The table lists maximum gap near the Fermi level and change in volume per atom for 8 indium-doped crystals that contain oxygen. All values were calculated at the PBE level with VASP.

| crystal | crystal structure | defect | max. gap near the Fermi level (eV) | change in volume (%) |
|---|---|---|---|---|
| Ba2ZrPbO6 | P4/mmm | In-doped, cell of 40 atoms | 1.349 | 0.886 |
| ZrO2 | P4_2/nmc | In-doped, cell of 24 atoms | 3.968 | 1.503 |
| HfSn3O8 | P2/m | In-doped, cell of 24 atoms | 1.578 | 1.552 |
| CaPtB2O6 | R-3 | In-doped, cell of 40 atoms | 2.196 | 1.679 |
| ZnO | zinc blende | In-doped, cell of 32 atoms | 0.392 | 2.592 |
| Na2ZnGeO4 | C2/m | In-doped, cell of 32 atoms | 1.498 | 4.528 |
| LiMg6GaO8 | P4/mmm | In-doped, cell of 32 atoms | 1.664 | 4.829 |
| Si2GeSnO8 | Cmm2 | In-doped, cell of 24 atoms | 1.692 | 7.891 |

Sorting by maximum gap near the Fermi level does not bring any clear order into the change in volume per atom. The largest change in volume per atom in the table belongs to In-doped Si2GeSnO8, at 7.891 %. The smallest belongs to In-doped Ba2ZrPbO6, at 0.886 %. Compare In-doped LiMg6GaO8 and In-doped Si2GeSnO8. The maximum gap near the Fermi level is almost equal (1.664 eV and 1.692 eV). The change in volume per atom is clearly different (4.829 % and 7.891 %).